Table of Poisson's ratio and bulk modulus for crystals of space group P6_3/mmc

I calculated the Poisson's ratio and bulk modulus of 9 crystals of space group P6_3/mmc with PET-OMat-S in UPET, and the table below lists the results.

```
crystal	Poisson's ratio	bulk modulus (GPa)
Au	0.4636	132.2
TiAlAg	0.2820	106.5
GaInSe3	0.3659	52.3
TiCoSn	0.3606	130.1
Zr4AlN3	0.2378	170.6
Zr2RuC	0.3354	160.1
VCrN2	0.1853	306.9
Sc2BiP	0.3170	73.2
AlMo4C3	0.2693	212.9
```

- Of all rows, VCrN2 shows the highest bulk modulus, at 306.9 GPa. The lowest bulk modulus belongs to GaInSe3, at 52.3 GPa.
- On the whole the Poisson's ratio falls as the bulk modulus rises, with some exceptions.
- One exception is Au: its bulk modulus is higher than that of Sc2BiP (132.2 GPa against 73.2 GPa), yet its Poisson's ratio is higher (0.4636 against 0.3170).
- Zr2RuC and TiAlAg likewise do not fit. I get a higher bulk modulus for Zr2RuC (160.1 GPa) than for TiAlAg (106.5 GPa), and still the Poisson's ratio of Zr2RuC (0.3354) is higher than that of TiAlAg (0.2820).